Calculations with r2SCAN in VASP give the mean nearest-neighbour distance, band gap and density shown here. The set holds 17 crystals of four elements. Mean atomic mass needs no calculation. The formula alone gives it.

| crystal | structure | mean nearest-neighbour distance (Å) | band gap (eV) | density (g/cm³) | mean atomic mass (u) |
|---|---|---|---|---|---|
| NaLiY2Te4 | Cm | 3.0152 | 1.2 | 4.931 | 89.77 |
| MgCd2Se2S | P3m1 | 2.7441 | 0.7 | 5.716 | 73.19 |
| CuAgPdSn | Pmm2 | 2.7123 | 0.0 | 10.077 | 99.14 |
| TiNbSi2Ge2 | C2 | 2.5804 | 0.0 | 6.261 | 57.03 |
| GaInAsP | P222_1 | 2.4571 | 0.8 | 4.990 | 72.61 |
| ZrTiPd2Si4 | Pm | 2.4510 | 0.0 | 6.125 | 58.03 |
| Al4CoNiPt2 | Pm | 2.4464 | 0.0 | 9.691 | 76.96 |
| Y3BiSe2O4 | Amm2 | 2.4329 | 2.2 | 6.499 | 69.76 |
| AlGaIn2P4 | Cm | 2.4106 | 1.7 | 4.087 | 56.28 |
| Ti3Co3Si2Ge | P-62m | 2.4030 | 0.0 | 6.371 | 49.91 |
| Zn8TeSe3S4 | P3m1 | 2.3840 | 0.8 | 4.837 | 63.49 |
| MgSiAsP | I2_12_12_1 | 2.3573 | 1.6 | 2.985 | 39.57 |
| TaPb2BiO6 | Pmna | 2.1519 | 0.3 | 9.873 | 90.03 |
| Al3InPN3 | Pm | 1.9675 | 0.2 | 4.070 | 33.60 |
| LaTa2AlO8 | C2 | 1.9233 | 3.9 | 6.952 | 54.65 |
| K2BrClO6 | R3m | 1.8425 | 4.8 | 2.925 | 28.95 |
| Li6AsPO8 | P23 | 1.7723 | 5.4 | 2.911 | 17.22 |

CuAgPdSn has the highest density in the table, at 10.077 g/cm³. Li6AsPO8 has the lowest density, at 2.911 g/cm³. There is a tendency here. Crystals with a higher density mostly show a higher mean atomic mass too.

One exception is LaTa2AlO8 compared with NaLiY2Te4. The density of LaTa2AlO8 is higher (6.952 g/cm³ against 4.931 g/cm³). Its mean atomic mass, 54.65 u, is still lower than the 89.77 u of NaLiY2Te4. More room per atom explains the result. NaLiY2Te4 has a volume per atom of 30.2 Å³, while LaTa2AlO8 has 13.1 Å³. So NaLiY2Te4 is less dense, although its atoms are heavier. Density is mass over volume per atom. This is not the only exception. Ti3Co3Si2Ge has a higher density than Zn8TeSe3S4, at 6.371 g/cm³ against 4.837 g/cm³. But the mean atomic mass of Ti3Co3Si2Ge is lower than that of Zn8TeSe3S4: 49.91 u compared with 63.49 u. Density depends on two things: mean atomic mass and volume per atom. The atoms of Zn8TeSe3S4 are heavier than those of Ti3Co3Si2Ge. They also take up more room, 21.8 Å³ against 13.0 Å³. That makes Zn8TeSe3S4 the less dense crystal. A mean density of 3.809 g/cm³ holds for the 5 crystals that contain phosphorus. The remaining crystals average 6.688 g/cm³.